# Table of mean nearest-neighbour distance, surface energy and work function: films with (10-11) faces

This page collects calculated values of mean nearest-neighbour distance, surface energy and work function for 7 films with (10-11) faces. All calculations were carried out in CP2K 2026.2 with LDA.

| crystal | crystal structure | film | mean nearest-neighbour distance (Å) | surface energy (J/m²) | work function (eV) |
|---|---|---|---|---|---|
| B6P(10-11) | R-3m | 9.5 Å | 1.7385 | 3.68 | 5.93 |
| Y(10-11) | hcp | 8.2 Å | 3.3464 | 1.18 | 3.42 |
| Zr(10-11) | hcp | 12.1 Å | 3.0203 | 1.82 | 4.30 |
| GeSb2Te2Se2(10-11) | R-3m | 7.1 Å | 2.6546 | 0.40 | 4.82 |
| Mg3Cd(10-11) | P6_3/mmc | 11.0 Å | 3.0192 | 0.86 | 3.91 |
| GeSb2Te4(10-11) | R-3m | 3.8 Å | 2.8792 | 0.52 | 5.11 |
| Te(10-11) | P3_121 | 9.5 Å | 2.9067 | 0.31 | 4.68 |

Of all entries, Y(10-11) shows the largest mean nearest-neighbour distance (3.3464 Å). At the other end stands B6P(10-11), with 1.7385 Å. The work functions and mean nearest-neighbour distances broadly run against each other: where the work function is larger, the mean nearest-neighbour distance is mostly smaller. One departure concerns Zr(10-11) and Mg3Cd(10-11). The work function is 4.30 eV for Zr(10-11) and 3.91 eV for Mg3Cd(10-11), while the mean nearest-neighbour distance is 3.0203 Å and 3.0192 Å respectively, so the mean nearest-neighbour distance of Zr(10-11) is larger despite the larger work function.